**Results for crystals that contain tungsten: Young's modulus, Debye temperature and elastic constant C13**

Below: Young's modulus, Debye temperature and elastic constant C13 for 11 crystals that contain tungsten, as calculated with PET-OMat-S in UPET.

```json
[
  {"crystal": "W2MoO9", "structure": "P4/mmm", "Young's modulus (GPa)": 323, "elastic Debye temperature (K)": 639.11, "C13 (GPa)": 32.0},
  {"crystal": "Mg2WGeO6", "structure": "R3", "Young's modulus (GPa)": 136, "elastic Debye temperature (K)": 440.29, "C13 (GPa)": 67.5},
  {"crystal": "Ti2InW", "structure": "P4/mmm", "Young's modulus (GPa)": 176, "elastic Debye temperature (K)": 347.70, "C13 (GPa)": 87.1},
  {"crystal": "TaNbWSi6", "structure": "I4mm", "Young's modulus (GPa)": 318, "elastic Debye temperature (K)": 547.05, "C13 (GPa)": 92.8},
  {"crystal": "WSi2", "structure": "I4/mmm", "Young's modulus (GPa)": 385, "elastic Debye temperature (K)": 558.32, "C13 (GPa)": 102.6},
  {"crystal": "TiTaAlW", "structure": "P4mm", "Young's modulus (GPa)": 208, "elastic Debye temperature (K)": 352.84, "C13 (GPa)": 117.7},
  {"crystal": "TiCu2AgW", "structure": "I4mm", "Young's modulus (GPa)": 124, "elastic Debye temperature (K)": 285.39, "C13 (GPa)": 122.7},
  {"crystal": "NbWSi2", "structure": "R-3m", "Young's modulus (GPa)": 168, "elastic Debye temperature (K)": 360.74, "C13 (GPa)": 139.2},
  {"crystal": "WC", "structure": "WC type", "Young's modulus (GPa)": 643, "elastic Debye temperature (K)": 621.92, "C13 (GPa)": 174.8},
  {"crystal": "Cr4W3MoN8", "structure": "P-3m1", "Young's modulus (GPa)": 469, "elastic Debye temperature (K)": 660.78, "C13 (GPa)": 213.6},
  {"crystal": "TiCrWN3", "structure": "P-3m1", "Young's modulus (GPa)": 238, "elastic Debye temperature (K)": 481.28, "C13 (GPa)": 237.3}
]
```

The Young's modulus ranged from 124 GPa for TiCu2AgW up to 643 GPa for WC. The table showed a tendency for the Debye temperature to be higher in crystals whose Young's modulus was higher. Against this tendency, the Debye temperature of Ti2InW (347.70 K) was lower than that of Mg2WGeO6 (440.29 K), even though Ti2InW had the higher Young's modulus (176 GPa against 136 GPa). For the 4 crystals that contain titanium, the mean Young's modulus came to 186 GPa. For the remaining crystals it came to 349 GPa.